The table below lists the band gap, ionisation energy and electron affinity of 6 films with (001) faces, calculated with LDA in GPAW 26.7.0. Before these calculations, the structures were relaxed with HSE06.

```
crystal,crystal structure,film,band gap (eV),ionisation energy (eV),electron affinity (eV)
Ba2SrS3(001),Immm,13.2 Å,1.882,4.000,2.12
Li9BiSb2(001),Immm,6.9 Å,0.475,4.176,3.70
Bi2SO2(001),Pnnm,7.6 Å,1.573,5.020,3.45
AlSiP3(001),Pnma,9.1 Å,0.227,5.324,5.10
NbGaO4(001),P2/c,12.4 Å,2.651,7.156,4.51
ZnMoO4(001),P2/c,4.9 Å,3.058,8.146,5.09
```

The electron affinity and the ionisation energy tend to rise together: a larger electron affinity usually comes with a higher ionisation energy. Li9BiSb2(001) goes against this trend. Its electron affinity is larger than that of Bi2SO2(001), 3.70 eV against 3.45 eV. Yet its ionisation energy is lower, 4.176 eV against 5.020 eV. For the 3 crystals in the table that contain oxygen, the mean ionisation energy comes to 6.774 eV. The remaining crystals have a mean of 4.500 eV.